The table covers 7 point defects in crystals that contain silicon. Its columns give the density of states near the Fermi level and defect formation energy. Every value comes from a calculation with PBE in VASP 6.6.1.

```json
[
  {"crystal": "Li2ZnSi3", "crystal structure": "P3m1", "defect": "Li-on-Si antisite (next to 3 Li and 4 Si), cell of 24 atoms", "DOS within 0.4 eV of the Fermi level (states/eV per atom)": 0.23, "defect formation energy (eV)": 0.26},
  {"crystal": "Si4GeC3", "crystal structure": "P-43m", "defect": "Si-on-Ge antisite, cell of 32 atoms", "DOS within 0.4 eV of the Fermi level (states/eV per atom)": 0.10, "defect formation energy (eV)": -0.38},
  {"crystal": "BaIn4Si3", "crystal structure": "P4/mmm", "defect": "In-on-Si antisite (8-fold site), cell of 32 atoms", "DOS within 0.4 eV of the Fermi level (states/eV per atom)": 0.47, "defect formation energy (eV)": -0.55},
  {"crystal": "CoNiSi4", "crystal structure": "R-3m", "defect": "Co-on-Si antisite (next to 3 Co, 1 Ni and 6 Si), cell of 36 atoms", "DOS within 0.4 eV of the Fermi level (states/eV per atom)": 0.32, "defect formation energy (eV)": 1.06},
  {"crystal": "ZrTiSi2", "crystal structure": "Pmn2_1", "defect": "Ti-on-Zr antisite, cell of 32 atoms", "DOS within 0.4 eV of the Fermi level (states/eV per atom)": 0.40, "defect formation energy (eV)": 0.47},
  {"crystal": "Si2Ge5Sn", "crystal structure": "P3m1", "defect": "Ge vacancy (site 4 of 5), cell of 31 atoms", "DOS within 0.4 eV of the Fermi level (states/eV per atom)": 0.21, "defect formation energy (eV)": 2.06},
  {"crystal": "V2Si3C5", "crystal structure": "P3m1", "defect": "Si vacancy (site 2 of 3), cell of 39 atoms", "DOS within 0.4 eV of the Fermi level (states/eV per atom)": 0.44, "defect formation energy (eV)": 5.75}
]
```

Here the density of states near the Fermi level does not follow the defect formation energy in any clear pattern. In density of states near the Fermi level, the In-on-Si antisite in BaIn4Si3 leads the table with 0.47 states/eV per atom. The Si-on-Ge antisite in Si4GeC3 comes last with 0.10 states/eV per atom. No charged defects are included. The energies are for atom exchange with the pure elements.